Volume per atom and formation energy of crystals that contain indium: calculated values

The table below gives the volume per atom and formation energy of 10 crystals that contain indium, calculated with SevenNet-l3i5 in SevenNet. The mean atomic mass in the table is not a result of the calculations. It follows directly from the formula.

| crystal | structure | volume per atom (Å³) | formation energy (eV/atom) | mean atomic mass (u) |
|---|---|---|---|---|
| In2AsN | Pmn2_1 | 21.639 | 0.084 | 79.64 |
| InFe3CoIr3 | Pmmm | 13.927 | -0.024 | 114.74 |
| In4As3P | Cm | 28.813 | -0.239 | 89.38 |
| ScGaIn2N4 | R-3m | 11.926 | -0.304 | 50.04 |
| InAgS2 | Aem2 | 25.508 | -0.402 | 71.70 |
| InAgS2 | Pna2_1 | 25.361 | -0.438 | 71.70 |
| Ca2InGe | Fmmm | 26.176 | -0.523 | 66.90 |
| Sc3InN4 | P-6m2 | 13.953 | -1.308 | 38.21 |
| Sc3InN4 | C2/m | 11.925 | -1.379 | 38.21 |
| Ba3In2O5F2 | I4/mmm | 17.391 | -2.503 | 63.30 |

Crystals with a higher formation energy tend, on the whole, to have a higher mean atomic mass as well. An exception can be seen in ScGaIn2N4, whose formation energy (-0.304 eV/atom) is higher than that of InAgS2 (Pna2_1) (-0.438 eV/atom), while its mean atomic mass (50.04 u) is lower than that of InAgS2 (Pna2_1) (71.70 u). The highest formation energy belongs to In2AsN (0.084 eV/atom), and the lowest formation energy to Ba3In2O5F2 (-2.503 eV/atom). Please bear in mind that some of these crystals exist only on paper, and calculations of this kind cannot show whether all of them can be made.